**Table of mean nearest-neighbour distance and formation energy: crystals that contain gallium**

For 12 crystals that contain gallium we calculated the mean nearest-neighbour distance and formation energy with PET-OMAD-S in UPET 0.3.1. The values are set out in the following table.

```
crystal,structure,mean nearest-neighbour distance (Å),formation energy (eV/atom)
ScAl4GaN6,P3m1,1.9144,-1.35
Al2GaInN4,R3m,1.9272,-0.81
Al2GaPN2,Cm,1.9842,-0.78
Sc3GaIn2N6,P31m,2.0442,-0.98
YAl2GaN4,C2/m,2.0514,-1.07
CaGaGeH,P3m1,2.0803,-0.49
Ga4Sb3N,Amm2,2.3009,0.06
Ga6SbAs4P,P3m1,2.4466,-0.27
Ga2Tl2SeS3,Pma2,2.5255,-0.59
Al3Ga3Sb5P,P3m1,2.5785,-0.13
GaIn2Sb3,Imm2,2.7081,-0.08
ScGa2,cubic Laves,2.7728,-0.55
```

A higher formation energy tends to go with a larger mean nearest-neighbour distance, although not in every case. Compare Ga4Sb3N with ScGa2: formation energy 0.06 eV/atom against -0.55 eV/atom, mean nearest-neighbour distance 2.3009 Å against 2.7728 Å. Here the higher formation energy comes with a smaller mean nearest-neighbour distance, contrary to the tendency. At the top of the range for mean nearest-neighbour distance is ScGa2, with 2.7728 Å. At the bottom is ScAl4GaN6, with 1.9144 Å.